For 8 antimony-doped crystals, the table reports the change in volume per atom, substitution energy and distance to the site's neighbours, computed at the PBEsol level in VASP 6.6.1.

```
crystal      crystal structure                                                                 defect  change in volume (%)  substitution energy (eV)  mean distance to neighbours (Å)
VMoN2                    P-6m2                                             Sb-doped, cell of 32 atoms                   2.6                     5.596                           2.3383
BeSe               zinc blende                                             Sb-doped, cell of 54 atoms                   1.1                     3.475                           2.3743
Co                         hcp                                             Sb-doped, cell of 36 atoms                   2.1                     0.399                           2.5459
Si3Ge                   Pmc2_1                                             Sb-doped, cell of 32 atoms                   1.5                     0.980                           2.5831
Zn2Cd3Se2S3                 Cm                                             Sb-doped, cell of 30 atoms                   2.4                     2.584                           2.6211
Cd3TeSeS                  P3m1                                             Sb-doped, cell of 24 atoms                  -0.5                     1.290                           2.7429
Sn3Te2Se                 P-3m1  Sb-doped, −0.75% biaxial strain in the (0001) plane, cell of 24 atoms                   0.5                     0.989                           3.0223
Ba4Bi3                   I-43d                                             Sb-doped, cell of 28 atoms                  -0.4                    -0.203                           3.5916
```

In general, a larger change in volume per atom is accompanied by a smaller distance to the site's neighbours, with some exceptions. One case that departs from this is Sb-doped Zn2Cd3Se2S3, whose change in volume per atom of 2.4 % exceeds the 1.1 % of Sb-doped BeSe, while its distance to the site's neighbours of 2.6211 Å is larger than the 2.3743 Å of Sb-doped BeSe. Within the table, the distance to the site's neighbours is largest for Sb-doped Ba4Bi3, at 3.5916 Å, and smallest for Sb-doped VMoN2, at 2.3383 Å.